Calculated elastic constant C11, shear modulus, bulk modulus and maximum zone-centre phonon frequency without LO shift of crystals of space group I-4m2

Below are calculated values of elastic constant C11, shear modulus, bulk modulus and maximum zone-centre phonon frequency without LO shift for 6 crystals of space group I-4m2. The calculations used HISS in the unnamed plane-wave code.

\begin{tabular}{lrrrr}
\hline
crystal & C11 (GPa) & shear modulus (GPa) & bulk modulus (GPa) & max. phonon at Γ, no LO shift (cm⁻¹) \\
\hline
Ti2SiGeO8 & 408 & 90.3 & 266 & 1022 \\
SiGeSn2O8 & 427 & 92.7 & 246 & 998 \\
Be4CdTe5 & 110 & 35.4 & 58 & 531 \\
BaMgSi3 & 70 & 12.8 & 53 & 341 \\
BaMgAl3 & 87 & 39.8 & 49 & 323 \\
BaMgGa3 & 84 & 37.9 & 47 & 232 \\
\hline
\end{tabular}

The maximum zone-centre phonon frequency without LO shift is highest for Ti2SiGeO8, with 1022 cm⁻¹. It is lowest for BaMgGa3, with 232 cm⁻¹. Sorted by bulk modulus, the crystals stand in exactly the same order as sorted by maximum zone-centre phonon frequency without LO shift. There is no exception. The 3 crystals that contain magnesium have a mean maximum zone-centre phonon frequency without LO shift of 299 cm⁻¹. The others have a mean of 850 cm⁻¹.